Gap between filled and empty levels and maximum atomic spin moment of point defects in crystals that contain oxygen from calculation

In the following table you will find 13 point defects in crystals that contain oxygen together with their gap between filled and empty levels and maximum atomic spin moment. All of these numbers were calculated with HSE03 in the unnamed plane-wave code. The crystal structures used here had already been relaxed with PBE.

| crystal | crystal structure | defect | gap between filled and empty levels (eV) | max. spin moment of an atom (μB) |
|---|---|---|---|---|
| LiTaO3 | R3c | Li interstitial, cell of 41 atoms | 0.000 | 0.098 |
| LaYAl2O6 | Imm2 | Cd-doped, cell of 40 atoms | 0.200 | 0.178 |
| SnP2O7 | P-1 | As-doped, cell of 40 atoms | 2.339 | 0.331 |
| Mg2ZnO3 | Immm | 16.7% As | 0.421 | 0.347 |
| MgSeO4 | Cmcm | Nb-doped, cell of 36 atoms | 0.436 | 0.361 |
| Ba2Sr2RuMoO8 | Amm2 | Ba vacancy (site 1 of 2), cell of 27 atoms | 0.643 | 0.627 |
| ZnSiO3 | C2/m | Si vacancy, cell of 29 atoms | 0.000 | 0.652 |
| Sc2ZnGeO6 | R3 | Sc vacancy (site 2 of 2), cell of 39 atoms | 1.663 | 0.714 |
| TiSiO4 | P2 | Ti vacancy (site 2 of 2), cell of 35 atoms | 1.938 | 0.750 |
| Li2TaNbO6 | R3 | Ta vacancy, cell of 39 atoms | 0.000 | 0.921 |
| Zr4HfO10 | I4/m | V-doped, cell of 60 atoms | 2.088 | 0.950 |
| KBa3Ru2O9 | P6_3/mmc | O vacancy (6-fold site), cell of 29 atoms | 0.000 | 1.321 |
| BiFeO3 | R3c | O vacancy, cell of 29 atoms | 1.235 | 3.927 |

The largest maximum atomic spin moment in the table belongs to the O vacancy in BiFeO3, at 3.927 μB, and the smallest to the Li interstitial in LiTaO3, at 0.098 μB. If I sort the crystals by gap between filled and empty levels, the maximum atomic spin moments show no clear pattern along the list.